This screening covered 9 point defects in crystals that contain magnesium. Their distance to the site's neighbours, change in volume per atom and maximum atomic spin moment were computed with PBE in the unnamed plane-wave code and are collected in the table.

| crystal | crystal structure | defect | mean distance to neighbours (Å) | change in volume (%) | max. spin moment of an atom (μB) |
|---|---|---|---|---|---|
| Mg3BN3 | P6_3/mmc | Zn-doped, cell of 56 atoms | 1.793 | 1.3 | 0.11 |
| MgCdSn2O6 | R3 | Bi-doped, cell of 40 atoms | 2.252 | 1.9 | 0.13 |
| MgZn5O6 | Cm | Ag-doped, cell of 36 atoms | 2.240 | 1.6 | 0.25 |
| MgZnO2 | P3m1 | Cu-doped, cell of 48 atoms | 2.009 | −0.1 | 0.56 |
| Na6MgO4 | P6_3mc | N-doped, cell of 44 atoms | 2.106 | 1.0 | 0.62 |
| MgZn2O3 | Cmc2_1 | Ni-doped, cell of 24 atoms | 1.995 | −0.3 | 1.50 |
| PrMg2 | cubic Laves | 12.5% Ca | 3.687 | 0.4 | 2.40 |
| MgCdS2 | P3m1 | Mn-doped, cell of 36 atoms | 2.418 | −1.0 | 4.08 |
| MgMnTe2 | P-4m2 | Ag-doped, cell of 32 atoms | 2.807 | 0.2 | 4.17 |

On the whole, the larger the maximum atomic spin moment, the smaller the change in volume per atom. PrMg2 with 12.5% Ca goes against the trend when set beside Cu-doped MgZnO2. Its maximum atomic spin moment is larger, 2.40 μB against 0.56 μB, while its change in volume per atom is larger, 0.4 % against −0.1 %. If we split the table into crystals that contain oxygen and those that do not, the 5 in the first group have a mean maximum atomic spin moment of 0.61 μB and the rest a mean of 2.69 μB. The maximum atomic spin moment ranges from 0.11 μB for Zn-doped Mg3BN3 to 4.17 μB for Ag-doped MgMnTe2.